## Volumes per atom for a set of crystals of space group Cm

Below are calculated volumes per atom for 10 crystals of space group Cm. The calculations used MACE-MPA-0 and ran in MACE 0.3.16. The mean atomic mass is simply worked out from the chemical formula, not from the calculations.

\begin{tabular}{lrr}
\hline
crystal & volume per atom (Å³) & mean atomic mass (u) \\
\hline
Sc3Al3In2N8 & 10.80 & 34.8 \\
AlWMo2N4 & 11.93 & 57.3 \\
Hf3Ta5C5 & 13.75 & 115.4 \\
MgMnGe2N4 & 13.54 & 35.1 \\
YScIn2N4 & 13.06 & 52.4 \\
Sr2Sn2As3Cl3 & 29.82 & 74.4 \\
ScGa2BN4 & 10.72 & 31.4 \\
HfSnO4 & 14.65 & 60.2 \\
Ca2Si2AsP2Cl3 & 25.24 & 38.0 \\
Al4Ga2Sb3As3 & 26.43 & 69.8 \\
\hline
\end{tabular}

The volume per atom ranges from 10.72 Å³ for ScGa2BN4 up to 29.82 Å³ for Sr2Sn2As3Cl3. As a rule, the mean atomic mass goes up with the volume per atom. It is a tendency, not a law. Not every crystal fits. MgMnGe2N4 has a larger volume per atom than AlWMo2N4, 13.54 Å³ against 11.93 Å³. Yet its mean atomic mass is lower, 35.1 u against 57.3 u. Group the crystals by whether they contain arsenic. The 3 that do have a mean volume per atom of 27.16 Å³. The others have 12.64 Å³.